## Minimum direct gaps of crystals of two elements

We calculate the minimum direct gaps of 9 crystals of two elements with PBE0, using VASP, and collect the results below. Before these runs, PBE+D3(BJ) relaxes each crystal structure. The mean atomic mass column reflects the formula of each crystal, not a computed value.

| crystal | minimum direct gap (eV) | mean atomic mass (u) |
|---|---|---|
| InSe (P6_3/mmc) | 1.78 | 96.9 |
| ZnCl2 (P4_2/nmc) | 6.09 | 45.4 |
| SnI4 (P2/c) | 1.83 | 125.3 |
| ZrCl4 (P2/c) | 5.65 | 46.6 |
| WSe2 (P6_3/mmc) | 2.73 | 113.9 |
| InS (P6_3/mmc) | 2.34 | 73.4 |
| Bi2Te3 (R-3m) | 1.06 | 160.2 |
| InTe (P6_3/mmc) | 1.55 | 121.2 |
| HfSe2 (CdI2 type) | 2.81 | 112.1 |

At 6.09 eV, the minimum direct gap of ZnCl2 is the largest in the set. Bi2Te3 has the smallest, 1.06 eV. The mean atomic mass and the minimum direct gap mostly move in opposite directions across the table. WSe2 and InSe go the other way. WSe2 has the higher mean atomic mass, 113.9 u against 96.9 u, and still its minimum direct gap is larger, 2.73 eV against 1.78 eV. Replacing one element by the next in its group lowers the minimum direct gap each time: InS 2.34 eV, InSe 1.78 eV, InTe 1.55 eV.